The table below lists the net spin moment per atom, degree of spin polarisation near the Fermi level and density of states near the Fermi level of 11 crystals of two elements, as calculated with RPBE in SIESTA 5.4.2. The calculations were performed on structures previously relaxed with PBEsol. The mean atomic mass is not a result of the calculations but follows directly from the chemical formula.

| crystal | structure | net moment per atom (μB) | degree of spin polarisation (%) | mean atomic mass (u) | DOS within 0.2 eV of the Fermi level (states/eV per atom) |
|---|---|---|---|---|---|
| MnZn3 | P6_3/mmc | 0.765 | 19 | 62.8 | 0.4 |
| Mn2Sb | P4/nmm | 1.749 | 29 | 77.2 | 0.8 |
| TaMn | Cmmm | 0.272 | 36 | 117.9 | 0.9 |
| CoCu5 | P2/m | 0.233 | 43 | 62.8 | 0.5 |
| Mn2Fe3 | Fmmm | 1.635 | 55 | 55.5 | 1.2 |
| MnIr3 | P6_3/mmc | 0.449 | 58 | 157.9 | 1.0 |
| FeCo | Cmmm | 2.190 | 63 | 57.4 | 0.8 |
| MnNi | CsCl type | 2.186 | 65 | 56.8 | 0.7 |
| Ni4Pt | C2/m | 0.601 | 77 | 86.0 | 1.5 |
| VO2 | rutile | 0.333 | 99 | 27.6 | 0.5 |
| VO2 | P4_2/mnm | 0.333 | 99 | 27.6 | 0.5 |

The net spin moment per atom and the density of states near the Fermi level appear to vary independently of each other in this set. The largest net spin moment per atom in the table is found for FeCo, at 2.190 μB, and the smallest net spin moment per atom for CoCu5, at 0.233 μB.